PBE0@PBE calculations in GPAW give the minimum direct gap, ionisation energy and electron affinity of the 12 films that contain silicon listed here. The structures were relaxed beforehand with r2SCAN.

| crystal | crystal structure | film | minimum direct gap (eV) | ionisation energy (eV) | electron affinity (eV) |
|---|---|---|---|---|---|
| ZrSiC2(10-10) | P6_3mc | 8.5 Å | 1.41 | 3.746 | 2.39 |
| HfSiC2(11-20) | R3m | 6.6 Å | 2.36 | 4.543 | 2.28 |
| SiGe(110) | zinc blende | 7.8 Å, H-capped | 2.49 | 5.225 | 2.73 |
| Si3Sn(110) | C2/m | 11.6 Å, H-capped | 3.07 | 5.425 | 3.09 |
| Si5Ge(100) | Imm2 | 5.8 Å, H-capped | 2.86 | 5.528 | 2.67 |
| SiC(10-10) | P6_3mc | 8.0 Å, H-capped | 4.43 | 5.988 | 1.55 |
| LiSi2N3(110) | Cmc2_1 | 4.6 Å | 5.48 | 6.452 | 1.19 |
| Al2Si2O7(001) | C2/c | 8.8 Å | 7.25 | 8.391 | 1.20 |
| ZrSiO4(110) | I4_1/amd | 4.7 Å | 6.67 | 9.391 | 2.72 |
| HfSiO4(110) | I4_1/amd | 4.6 Å | 6.55 | 9.484 | 2.93 |
| SiGeO4(100) | Cmmm | 6.1 Å | 6.05 | 9.969 | 3.92 |
| SiO2(0001) | P3_221 | 9.1 Å | 6.56 | 10.140 | 3.64 |

Ionisation energy and minimum direct gap tend to rise together, with a higher ionisation energy mostly paired with a larger minimum direct gap. SiGeO4(100) and Al2Si2O7(001) run against this: SiGeO4(100) has the higher ionisation energy (9.969 eV against 8.391 eV), yet its minimum direct gap is smaller (6.05 eV against 7.25 eV). Averaged over the 5 crystals that contain oxygen, the ionisation energy is 9.475 eV, against 5.272 eV for the others. SiO2(0001) has the highest ionisation energy, 10.140 eV, and ZrSiC2(10-10) the lowest, 3.746 eV.